# Calculated densities of states near the Fermi level for crystals that contain zirconium

This table collects 13 crystals that contain zirconium. Their densities of states near the Fermi level were calculated with GPAW at the PBEsol level. The structures used here were relaxed beforehand with PBE. Keep in mind that the mean atomic mass comes from the chemical formula, not from the calculations.

```
crystal            mean atomic mass (u)  DOS within 0.2 eV of the Fermi level (states/eV per atom)
ZrHfIrP (Pm)                        123                                                      0.653
ZrMoO4F2 (Pmmm)                      36                                                      0.238
Zr3TiN2 (Amm2)                       58                                                      0.521
ZrSi3Ge2C2 (P3m1)                    43                                                      0.309
ZrTaMn (Imma)                       109                                                      0.777
ZrZn3 (Fm-3m)                        72                                                      0.331
CaZrGa2Pb2 (Amm2)                   114                                                      0.552
ZrSi3 (I4/mmm)                       44                                                      0.496
ZrNbSnS6 (P3m1)                      55                                                      0.250
ZrSi (Pnma)                          60                                                      0.264
ZrNiRuSi2 (I-4m2)                    61                                                      0.497
ZrTa3Si4 (Pmm2)                      93                                                      0.468
Zr3VCN3 (Amm2)                       47                                                      0.408
```

The highest density of states near the Fermi level in this set belongs to ZrTaMn (0.777 states/eV per atom). The lowest belongs to ZrMoO4F2 (0.238 states/eV per atom). Crystals with a higher density of states near the Fermi level tend to have a higher mean atomic mass as well, though not in every case. One exception is ZrSi3. Its density of states near the Fermi level is higher than that of ZrSi (0.496 states/eV per atom against 0.264 states/eV per atom), yet its mean atomic mass is lower (44 u against 60 u). Zr3TiN2 and ZrZn3 also go against the tendency: Zr3TiN2 has the higher density of states near the Fermi level of the two (0.521 states/eV per atom against 0.331 states/eV per atom), yet its mean atomic mass is lower (58 u against 72 u).